## Results for sheets that contain sulfur: band gap, electron affinity and ionisation energy

Below are 11 sheets that contain sulfur with their band gap, electron affinity and ionisation energy. All values were calculated with HSE06@PBE in GPAW. The crystal structures themselves come from an earlier relaxation with PBEsol.

| crystal | band gap (eV) | electron affinity (eV) | ionisation energy (eV) |
|---|---|---|---|
| Pb4Se3S | 1.69 | 2.92 | 4.61 |
| CaAl2S4 | 2.86 | 3.17 | 6.04 |
| Al8Te2Se5S | 2.47 | 3.56 | 6.04 |
| Bi4Sb2TeS8 | 1.21 | 4.90 | 6.11 |
| Zr2Hf2Se3S5 | 1.56 | 4.79 | 6.35 |
| PbPS3 | 2.87 | 3.59 | 6.46 |
| HgPSeS2 | 2.66 | 3.83 | 6.49 |
| ZrHfSeS3 | 1.69 | 4.85 | 6.54 |
| HfSn3Se2S6 | 1.38 | 5.55 | 6.93 |
| Hf3SnS8 | 1.02 | 6.02 | 7.04 |
| HfSn2S6 | 2.00 | 5.43 | 7.43 |

Of all the crystals here, PbPS3 has the largest band gap (2.87 eV) and Hf3SnS8 the smallest (1.02 eV). On the whole, crystals with a larger band gap have a smaller electron affinity, though not without exceptions. HgPSeS2 goes against this: its band gap is larger than that of Pb4Se3S (2.66 eV against 1.69 eV), yet its electron affinity is larger (3.83 eV against 2.92 eV). The mean band gap is 1.53 eV for the 5 crystals that contain hafnium and 2.29 eV for all the others.